What follows is a table of 10 crystals of three elements together with their Debye temperature, minimum direct gap and volume per atom. The values are not measured but calculated, using r2SCAN as implemented in VASP.

\begin{tabular}{lrrrr}
\hline
crystal & structure & elastic Debye temperature (K) & minimum direct gap (eV) & volume per atom (Å³) \\
\hline
HfNF & half-Heusler & 452.18 & 4.7 & 11.2 \\
MgCd2Te3 & P6\_3mc & 168.23 & 1.6 & 34.8 \\
CaMgGe & half-Heusler & 361.70 & 1.5 & 25.7 \\
AlGa4As5 & I-4 & 358.61 & 1.3 & 22.8 \\
Al4SbAs3 & Pmm2 & 372.88 & 1.2 & 24.4 \\
YPdSb & half-Heusler & 293.06 & 1.2 & 23.7 \\
ZrNiSn & half-Heusler & 397.73 & 1.1 & 19.1 \\
Cd2HgTe3 & I-4m2 & 151.79 & 0.5 & 35.4 \\
AgInTe2 & I-42d & 161.93 & 0.5 & 34.1 \\
ZrFe2Sn & Heusler & 482.45 & 0.5 & 14.9 \\
\hline
\end{tabular}

- Of the crystals listed, ZrFe2Sn has the highest Debye temperature, 482.45 K, and Cd2HgTe3 the lowest, at 151.79 K.
- A tendency can be seen between the two properties, in that a larger volume per atom usually comes with a lower Debye temperature.
- A departure from this tendency is seen for CaMgGe and YPdSb. Of the two, CaMgGe has the larger volume per atom, 25.7 Å³ compared with 23.7 Å³, whereas its Debye temperature, 361.70 K, is higher than the 293.06 K of YPdSb.
- Averaged over the 3 crystals that contain tellurium, the Debye temperature comes to 160.65 K, compared with 388.37 K for the remainder.